This table holds density of states near the Fermi level and mean nearest-neighbour distance of 13 crystals of space group P3m1, each computed with PBE using CP2K.

<table>
<tr><th>crystal</th><th>DOS within 0.2 eV of the Fermi level (states/eV per atom)</th><th>mean nearest-neighbour distance (Å)</th></tr>
<tr><td>NbVCO</td><td>0.52</td><td>2.1331</td></tr>
<tr><td>Ti4Ge2SnC3</td><td>0.54</td><td>2.1368</td></tr>
<tr><td>HfTaC</td><td>0.95</td><td>2.2237</td></tr>
<tr><td>Si2Ge5C</td><td>0.08</td><td>2.2609</td></tr>
<tr><td>GePb3C2</td><td>0.26</td><td>2.4231</td></tr>
<tr><td>Al3NiRh</td><td>0.41</td><td>2.4922</td></tr>
<tr><td>Al2CuPt2</td><td>0.47</td><td>2.5107</td></tr>
<tr><td>SiGe2Sn</td><td>0.08</td><td>2.5175</td></tr>
<tr><td>AlRu</td><td>0.61</td><td>2.5926</td></tr>
<tr><td>NiRhRu2</td><td>1.26</td><td>2.5930</td></tr>
<tr><td>AuSn2SbSe5</td><td>0.45</td><td>2.8429</td></tr>
<tr><td>Sr2In2SnPb</td><td>0.30</td><td>3.1477</td></tr>
<tr><td>SnPbBi2</td><td>0.28</td><td>3.1483</td></tr>
</table>

Of the entries, 4 contain germanium. Their density of states near the Fermi level averages 0.24 states/eV per atom, that of the others 0.58 states/eV per atom. Knowing the density of states near the Fermi level of a crystal here says little about its mean nearest-neighbour distance.